# Table of density, transverse speed of sound and elastic constant C12 for crystals that contain tin

The table lists density, transverse speed of sound and elastic constant C12 for 7 crystals that contain tin. All values were calculated with PET-MAD-S 1.6+D3(BJ) in UPET.

```
crystal,structure,density (g/cm³),transverse speed of sound (km/s),C12 (GPa)
SnC,zinc blende,6.808,3.5,103.29
SnSiO4,P-42_1m,5.983,4.8,182.70
Sn3N4,P6_3/m,5.890,2.3,112.14
Sn3N4,P31c,5.804,2.8,90.33
MgSnO3,R-3,5.673,4.0,131.47
CsRbSnF6,P3m1,4.702,1.8,22.20
MgSn2Br6,P-31m,4.408,1.7,25.00
```

The transverse speed of sound and the density tend to go together. A higher transverse speed of sound usually comes with a higher density. MgSnO3 and Sn3N4 (P6_3/m) go against this. The transverse speed of sound of MgSnO3 is higher, 4.0 km/s against 2.3 km/s. Yet its density is lower, 5.673 g/cm³ against 5.890 g/cm³. Of these crystals, SnC has the highest density, at 6.808 g/cm³. MgSn2Br6 has the lowest density, at 4.408 g/cm³.